## Calculated Debye temperature and density of crystals that contain sulfur

Using VASP 6.6.1, the Debye temperature and density of 8 crystals that contain sulfur were calculated with PBE. The results are set out in the table below.

| crystal | structure | elastic Debye temperature (K) | density (g/cm³) |
|---|---|---|---|
| Ba2Se3S | P1 | 172.44 | 4.56 |
| Ba2SeS3 | P1 | 192.79 | 4.02 |
| Cu4SeS | Amm2 | 229.99 | 5.69 |
| Zn3TeSeS | P3m1 | 263.90 | 4.95 |
| Cs2Al2S3O | R-3m | 268.28 | 3.13 |
| Sr4SeS3 | Pm-3m | 307.15 | 3.80 |
| Ca4Al6SO12 | I-43m | 471.07 | 2.41 |
| Li2S | antifluorite | 589.45 | 1.64 |

Of all the crystals listed, Cu4SeS has the highest density (5.69 g/cm³) and Li2S the lowest (1.64 g/cm³). Crystals with a higher Debye temperature mostly have a lower density.

Compare Cu4SeS with Ba2Se3S. The Debye temperature of Cu4SeS is 229.99 K, that of Ba2Se3S 172.44 K, and yet the density of Cu4SeS (5.69 g/cm³) is higher than that of Ba2Se3S (4.56 g/cm³). Averaged over the 5 crystals that contain selenium, the density is 4.60 g/cm³. Over the remaining crystals it is 2.39 g/cm³.